Electron affinity, band gap and ionisation energy in films with (010) faces that contain nitrogen

The table holds calculated electron affinity, band gap and ionisation energy. It covers 11 films with (010) faces that contain nitrogen. The calculations used HSE06 in VASP. The geometries come from an earlier relaxation with PBEsol.

| crystal | crystal structure | film | electron affinity (eV) | band gap (eV) | ionisation energy (eV) |
|---|---|---|---|---|---|
| Si2N2O(010) | Cmc2_1 | 8.3 Å | 3.00 | 4.5 | 7.5 |
| Zn2NCl(010) | Pna2_1 | 10.9 Å | 3.61 | 3.4 | 7.0 |
| AlBN2(010) | Pmc2_1 | 15.0 Å | 2.87 | 3.1 | 6.0 |
| TiSiN2O(010) | Cc | 8.7 Å | 2.98 | 3.0 | 6.0 |
| ZnGeN2(010) | Pna2_1 | 16.0 Å | 3.90 | 3.0 | 6.8 |
| YSc2AlN4(010) | Cm | 6.3 Å | 1.76 | 2.5 | 4.2 |
| ScInN2(010) | – | 9 Å, Sc at the surface | 2.24 | 2.4 | 4.7 |
| YScIn2N4(010) | – | 9 Å, Y at the surface | 1.73 | 2.3 | 4.0 |
| Al2In2PN3(010) | Cm | 8.8 Å | 4.05 | 1.9 | 6.0 |
| ScAlN2(010) | C2/m | 7.6 Å | 2.60 | 1.8 | 4.4 |
| Lu3InN4(010) | C2/m | 8.3 Å | 2.70 | 1.3 | 4.0 |

The electron affinity is largest for Al2In2PN3(010), 4.05 eV, and smallest for YScIn2N4(010), 1.73 eV. The ionisation energy and the electron affinity tend to rise together. A higher ionisation energy usually comes with a larger electron affinity.

Not every pair fits. For Si2N2O(010) the ionisation energy is 7.5 eV and the electron affinity is 3.00 eV. For Al2In2PN3(010) they are 6.0 eV and 4.05 eV. The electron affinity of Si2N2O(010) is smaller, although its ionisation energy is higher. Split the table. The 4 crystals that contain scandium average 2.08 eV in electron affinity. The others average 3.30 eV.